# Table: mean nearest-neighbour distance, work function and surface energy for films that contain germanium

The mean nearest-neighbour distance, work function and surface energy of 7 films that contain germanium follow, all computed in GPAW with PBEsol.

| crystal | crystal structure | film | mean nearest-neighbour distance (Å) | work function (eV) | surface energy (J/m²) |
|---|---|---|---|---|---|
| NiGe(001) | Pnma | 8.6 Å | 2.33 | 4.556 | 1.69 |
| ZrGe(100) | Pnma | 3.5 Å | 2.65 | 3.253 | 2.21 |
| TaGe2(001) | Fddd | 4.4 Å | 2.62 | 4.359 | 1.72 |
| MoSiGe(110) | C2/m | 12.0 Å | 2.56 | 4.953 | 2.14 |
| TiSiGe(001) | C2/c | 6.5 Å | 2.57 | 4.012 | 1.92 |
| Li2ZnGe(110) | F-43m | 6.5 Å | 2.57 | 3.962 | 0.81 |
| Ta2NbSi3Ge3(001) | C2 | 13.3 Å | 2.56 | 4.483 | 2.29 |

- As a rule, where the work function is larger, the mean nearest-neighbour distance is smaller.
- Not every pair follows the rule. The work function of TaGe2(001) is larger than that of Li2ZnGe(110), 4.359 eV against 3.962 eV, yet its mean nearest-neighbour distance, 2.62 Å, is larger than that of Li2ZnGe(110), 2.57 Å.
- Of all entries, ZrGe(100) shows the smallest work function, 3.253 eV, and MoSiGe(110) the largest work function, 4.953 eV.